**Calculated density and volume per atom of crystals of space group I4_1/a**

The density and volume per atom in this table belong to 13 crystals of space group I4_1/a and result from calculations with PBEsol in VASP. The mean atomic mass is not a result of the calculations. It follows directly from the formula.

| crystal | mean atomic mass (u) | density (g/cm³) | volume per atom (Å³) |
|---|---|---|---|
| CaSO4 | 23 | 3.3 | 11.29 |
| LiYF4 | 29 | 4.0 | 11.82 |
| BiVO4 | 54 | 7.1 | 12.60 |
| CeAsO4 | 47 | 6.1 | 12.72 |
| AgO | 62 | 7.8 | 13.16 |
| WBiO4 | 76 | 9.3 | 13.54 |
| NaReO4 | 46 | 5.4 | 13.94 |
| Li4PH | 10 | 1.2 | 13.96 |
| WPbO4 | 76 | 8.5 | 14.82 |
| HfGeS4 | 63 | 5.6 | 18.79 |
| In4Pd | 113 | 8.3 | 22.76 |
| HfSnSe4 | 102 | 7.1 | 23.89 |
| BiAsSe4 | 100 | 6.4 | 25.92 |

As the volume per atom rises, the mean atomic mass tends to rise too. The tendency breaks for Li4PH and BiVO4. With 13.96 Å³ against 12.60 Å³, the volume per atom of Li4PH is larger, yet its mean atomic mass (10 u) is lower than that of BiVO4 (54 u). If you average the volume per atom over the 7 crystals that contain oxygen, you get 13.15 Å³. For the remaining crystals you get 19.52 Å³.